Results for indium-doped crystals: maximum gap near the Fermi level, substitution energy and maximum atomic spin moment

For 7 indium-doped crystals, the maximum gap near the Fermi level, substitution energy and maximum atomic spin moment were calculated with r2SCAN, using GPAW 26.7.0. The results are given in the table below.

```
crystal    crystal structure                             defect  max. gap near the Fermi level (eV)  substitution energy (eV)  max. spin moment of an atom (μB)
SrF2                fluorite         In-doped, cell of 24 atoms                               4.079                       6.4                             0.371
WSnO4                  P2_13         In-doped, cell of 24 atoms                               1.448                       0.7                             0.304
CdBr2                      –  In-doped, sheet, cell of 36 atoms                               2.270                       1.0                             0.280
CsCdBr3             P6_3/mmc         In-doped, cell of 30 atoms                               2.004                       1.0                             0.277
NaSnN                 P6_3mc         In-doped, cell of 24 atoms                               0.666                       0.7                             0.115
Hf3Si3N8                  C2         In-doped, cell of 28 atoms                               2.394                       1.9                             0.098
ZrHfGe2O8                I-4         In-doped, cell of 24 atoms                               4.604                       2.8                             0.085
```

As a general tendency, the substitution energy is higher where the maximum gap near the Fermi level is larger. One exception concerns In-doped ZrHfGe2O8 and In-doped SrF2. The maximum gap near the Fermi level is larger for In-doped ZrHfGe2O8 (4.604 eV) than for In-doped SrF2 (4.079 eV), while the substitution energy of In-doped ZrHfGe2O8, at 2.8 eV, is lower than that of In-doped SrF2, at 6.4 eV.